Here we compare 9 crystals that contain gallium by their density and formation energy. The values are not measured but calculated, with r2SCAN in the unnamed plane-wave code. The column for mean atomic mass is included for comparison. It is fixed by the formula rather than obtained from the calculations.

```json
[
  {"crystal": "Mg2Be9Ga", "structure": "P-62m", "mean atomic mass (u)": 16.62, "density (g/cm³)": 2.5, "formation energy (eV/atom)": 0.3602},
  {"crystal": "AlGa3InN5", "structure": "R3m", "mean atomic mass (u)": 42.10, "density (g/cm³)": 5.8, "formation energy (eV/atom)": -0.6621},
  {"crystal": "Ga6PN5", "structure": "P3m1", "mean atomic mass (u)": 43.28, "density (g/cm³)": 5.7, "formation energy (eV/atom)": -0.4731},
  {"crystal": "Ga5AsP3N", "structure": "R3m", "mean atomic mass (u)": 53.05, "density (g/cm³)": 4.7, "formation energy (eV/atom)": -0.3537},
  {"crystal": "Ga6As3P2N", "structure": "Cm", "mean atomic mass (u)": 59.92, "density (g/cm³)": 5.0, "formation energy (eV/atom)": -0.3616},
  {"crystal": "GaWS4", "structure": "C2/m", "mean atomic mass (u)": 63.63, "density (g/cm³)": 5.5, "formation energy (eV/atom)": -0.5903},
  {"crystal": "Ga3AlAs4", "structure": "P-4m2", "mean atomic mass (u)": 66.98, "density (g/cm³)": 4.9, "formation energy (eV/atom)": -0.4983},
  {"crystal": "La3Lu3Ga2O10", "structure": "Fmm2", "mean atomic mass (u)": 68.95, "density (g/cm³)": 8.1, "formation energy (eV/atom)": -2.9951},
  {"crystal": "Ga3In3Sb2As4", "structure": "Cm", "mean atomic mass (u)": 91.40, "density (g/cm³)": 5.5, "formation energy (eV/atom)": -0.3158}
]
```

The formation energy ranges from −2.9951 eV/atom for La3Lu3Ga2O10 to 0.3602 eV/atom for Mg2Be9Ga. Crystals with a higher formation energy mostly have a lower density. Not every pair fits, however. For Ga3In3Sb2As4 and Ga3AlAs4 the formation energy is −0.3158 eV/atom and −0.4983 eV/atom, and the density is 5.5 g/cm³ and 4.9 g/cm³, so the higher formation energy here goes with the higher density.